Maximum zone-centre phonon frequency without LO shift, elastic constant C44, density and bulk modulus in crystals that contain tungsten

This table holds maximum zone-centre phonon frequency without LO shift, elastic constant C44, density and bulk modulus of 11 crystals that contain tungsten. Each value is a PBE result from VASP.

| crystal | structure | max. phonon at Γ, no LO shift (cm⁻¹) | C44 (GPa) | density (g/cm³) | bulk modulus (GPa) |
|---|---|---|---|---|---|
| Rb2WCl6 | Fm-3m | 333.93 | 6.47 | 3.6 | 10.9 |
| AlFe2W | Heusler | 340.26 | 130.48 | 10.7 | 240.7 |
| Cu5W | P6_322 | 226.92 | 30.01 | 10.9 | 167.1 |
| ZrWC | P3m1 | 608.34 | 68.84 | 11.0 | 219.0 |
| TaNb2AlW4 | P4/mmm | 283.48 | 75.68 | 14.0 | 220.2 |
| TaWMo2 | Heusler | 227.61 | 97.09 | 14.1 | 257.4 |
| Ru2W | P-3m1 | 208.19 | 57.43 | 14.3 | 288.0 |
| WPb2 | P6_222 | 147.71 | 31.83 | 14.5 | 92.2 |
| WMo | CsCl type | 182.73 | 122.53 | 14.5 | 284.0 |
| TaWC2 | P4/mmm | 597.81 | 163.21 | 14.9 | 344.9 |
| NiW3 | Cu3Au type | 218.19 | 148.75 | 17.0 | 273.3 |

Of all entries, TaWC2 shows the highest bulk modulus (344.9 GPa) and Rb2WCl6 the lowest (10.9 GPa). The table shows a tendency: a higher bulk modulus goes mostly with a higher elastic constant C44. The tendency does not always hold. For Ru2W, the bulk modulus is higher than for AlFe2W (288.0 GPa against 240.7 GPa), and still its elastic constant C44 is lower (57.43 GPa against 130.48 GPa). The bulk modulus of Ru2W (288.0 GPa) hardly differs from that of WMo (284.0 GPa). Their elastic constant C44, at 57.43 GPa and 122.53 GPa, differs a good deal.